Formation energy, elastic constant C11 and transverse speed of sound across crystals of space group P3m1

I ran SevenNet-l3i5 calculations in SevenNet 0.13.0 for 13 crystals of space group P3m1, and the table collects their formation energy, elastic constant C11 and transverse speed of sound. The mean atomic mass is not a calculated result. It follows from the formula.

```json
[
  {"crystal": "CoCuPt", "mean atomic mass (u)": 105.85, "formation energy (eV/atom)": 0.026, "C11 (GPa)": 394, "transverse speed of sound (km/s)": 2.243},
  {"crystal": "Nb2GeC", "mean atomic mass (u)": 67.61, "formation energy (eV/atom)": 0.019, "C11 (GPa)": 139, "transverse speed of sound (km/s)": 1.946},
  {"crystal": "CrMoC", "mean atomic mass (u)": 53.32, "formation energy (eV/atom)": -0.074, "C11 (GPa)": 386, "transverse speed of sound (km/s)": 3.107},
  {"crystal": "ZnHgAsBr", "mean atomic mass (u)": 105.20, "formation energy (eV/atom)": -0.280, "C11 (GPa)": 48, "transverse speed of sound (km/s)": 1.135},
  {"crystal": "MgGeN2", "mean atomic mass (u)": 31.24, "formation energy (eV/atom)": -0.411, "C11 (GPa)": 239, "transverse speed of sound (km/s)": 3.915},
  {"crystal": "Zn5HgTe6", "mean atomic mass (u)": 107.76, "formation energy (eV/atom)": -0.422, "C11 (GPa)": 70, "transverse speed of sound (km/s)": 1.733},
  {"crystal": "Ga2CO", "mean atomic mass (u)": 41.86, "formation energy (eV/atom)": -0.489, "C11 (GPa)": 240, "transverse speed of sound (km/s)": 3.141},
  {"crystal": "Ta2WCN2", "mean atomic mass (u)": 97.63, "formation energy (eV/atom)": -0.587, "C11 (GPa)": 534, "transverse speed of sound (km/s)": 3.264},
  {"crystal": "ZnHgO2", "mean atomic mass (u)": 74.49, "formation energy (eV/atom)": -0.744, "C11 (GPa)": 114, "transverse speed of sound (km/s)": 1.655},
  {"crystal": "MgZn3Se4", "mean atomic mass (u)": 67.04, "formation energy (eV/atom)": -0.838, "C11 (GPa)": 77, "transverse speed of sound (km/s)": 2.001},
  {"crystal": "HfTiCrN3", "mean atomic mass (u)": 53.40, "formation energy (eV/atom)": -1.265, "C11 (GPa)": 297, "transverse speed of sound (km/s)": 2.735},
  {"crystal": "MgZn2CdO4", "mean atomic mass (u)": 41.43, "formation energy (eV/atom)": -1.594, "C11 (GPa)": 157, "transverse speed of sound (km/s)": 2.595},
  {"crystal": "Zr2HfPb3O9", "mean atomic mass (u)": 75.10, "formation energy (eV/atom)": -2.481, "C11 (GPa)": 211, "transverse speed of sound (km/s)": 2.445}
]
```

Sorting by transverse speed of sound puts the crystals roughly, but not exactly, in order of rising elastic constant C11. One case against the trend: for MgGeN2 the transverse speed of sound is 3.915 km/s and the elastic constant C11 is 239 GPa, for CoCuPt the transverse speed of sound is 2.243 km/s and the elastic constant C11 is 394 GPa. The higher transverse speed of sound here comes with the lower elastic constant C11. Mean elastic constant C11: 93 GPa for the 5 crystals that contain zinc, 305 GPa for all others. Elastic constant C11 ranges from 48 GPa for ZnHgAsBr up to 534 GPa for Ta2WCN2.